**Overview of the calculated change in volume per atom and density of states near the Fermi level of point defects in crystals that contain tantalum**

Calculations with PBEsol in VASP were carried out for 9 point defects in crystals that contain tantalum. The resulting change in volume per atom and density of states near the Fermi level are summarized in the table.

```
crystal    crystal structure                      defect  change in volume (%)  DOS within 0.4 eV of the Fermi level (states/eV per atom)
TaNbC                   P3m1                     16.7% V                  -1.8                                                        0.4
TaWMoN3                 P3m1   V-doped, cell of 24 atoms                  -1.3                                                        0.5
Ta2V3Mn                 R-3m                      25% Ti                  -0.7                                                        0.7
Ta2Si3C5                 R3m                    16.7% Ga                  -0.6                                                        0.3
TiTa2AlC2               P3m1                    8.33% Nb                   0.0                                                        0.3
TaW3Si8               P4/mmm  Nb-doped, cell of 24 atoms                   1.0                                                        0.2
TaNbN                   P31m   F-doped, cell of 27 atoms                   1.4                                                        0.5
TiTaSi4                 P2/c                    16.7% Zr                   1.4                                                        0.3
Ti3Ta5C4                P3m1                    16.7% Zr                   1.9                                                        0.6
```

The density of states near the Fermi level is highest for Ta2V3Mn with 25% Ti (0.7 states/eV per atom) and lowest for Nb-doped TaW3Si8 (0.2 states/eV per atom). Within this set, the change in volume per atom cannot be inferred from the density of states near the Fermi level, as no clear trend connects the two. The 3 crystals that contain silicon have a mean density of states near the Fermi level of 0.3 states/eV per atom, compared with 0.5 states/eV per atom for the remaining crystals.